### Table: mean nearest-neighbour distance and density of crystals that contain hafnium

The following table covers 8 crystals that contain hafnium. It shows their calculated mean nearest-neighbour distance and density, obtained with r2SCAN in VASP 6.6.1.

```
crystal                    mean nearest-neighbour distance (Å)  density (g/cm³)
MgHfO3 (cubic perovskite)                                2.186              6.3
HfNb3Mo2C3 (P3m1)                                        2.174              9.2
HfSi (Cmmm)                                              2.702              9.8
Sr2HfSnO6 (P4/mcc)                                       2.171              7.0
HfTiSi2 (R-3m)                                           2.583              6.6
Hf2TaVSi4 (Pmmm)                                         2.588              9.2
HfPt4Ge (P-6m2)                                          2.646             17.5
HfSiO4 (Pmma)                                            1.714              3.3
```

The density and the mean nearest-neighbour distance tend to move together. A crystal with a higher density usually has a larger mean nearest-neighbour distance as well. Not every pair fits. Compare HfNb3Mo2C3 (density 9.2 g/cm³, mean nearest-neighbour distance 2.174 Å) with HfTiSi2 (density 6.6 g/cm³, mean nearest-neighbour distance 2.583 Å). The density is higher for HfNb3Mo2C3, and yet the mean nearest-neighbour distance is smaller. HfSi has the largest mean nearest-neighbour distance in the table, 2.702 Å. At the other end, HfSiO4 has the smallest mean nearest-neighbour distance, 1.714 Å.